Results for crystals that contain indium: maximum zone-centre phonon frequency without LO shift and mean nearest-neighbour distance

I have now computed maximum zone-centre phonon frequency without LO shift and mean nearest-neighbour distance for 14 crystals that contain indium with r2SCAN+SOC, running the unnamed code, and the results are collected in the following table.

| crystal | structure | max. phonon at Γ, no LO shift (cm⁻¹) | mean nearest-neighbour distance (Å) |
|---|---|---|---|
| InP | zinc blende | 296.12 | 2.56 |
| Ga3In2As5 | C2 | 257.29 | 2.49 |
| AlInC | half-Heusler | 216.23 | 2.52 |
| InAs | zinc blende | 209.72 | 2.64 |
| InN | wurtzite | 573.27 | 2.16 |
| InN | zinc blende | 458.89 | 2.16 |
| La3In | Cu3Au type | 97.77 | 3.59 |
| Sc3InN4 | Cmmm | 632.21 | 2.25 |
| InSb | zinc blende | 173.38 | 2.84 |
| Cs2YInBr6 | Fm-3m | 185.08 | 3.10 |
| NaIn | Fd-3m | 175.39 | 3.17 |
| In4SbAsP2 | R3m | 318.35 | 2.61 |
| Ga3In2Sb5 | C2 | 211.94 | 2.70 |
| GaInBiAs | R3m | 230.64 | 2.58 |

Of the crystals in the table, Sc3InN4 has the highest maximum zone-centre phonon frequency without LO shift (632.21 cm⁻¹) and La3In the lowest maximum zone-centre phonon frequency without LO shift (97.77 cm⁻¹). I see a general tendency for a higher maximum zone-centre phonon frequency without LO shift to go with a smaller mean nearest-neighbour distance. The trend does not hold for In4SbAsP2 and AlInC. Although the maximum zone-centre phonon frequency without LO shift of In4SbAsP2 is higher (318.35 cm⁻¹ compared with 216.23 cm⁻¹), its mean nearest-neighbour distance of 2.61 Å is larger than the 2.52 Å of AlInC. In the series InN (zinc blende) 458.89 cm⁻¹, InP 296.12 cm⁻¹, InAs 209.72 cm⁻¹, InSb 173.38 cm⁻¹, only one element changes, moving down a group, and the maximum zone-centre phonon frequency without LO shift falls at each step. Among the crystals that contain nitrogen, 3 in all, the maximum zone-centre phonon frequency without LO shift averages 554.79 cm⁻¹, against 215.63 cm⁻¹ for the others.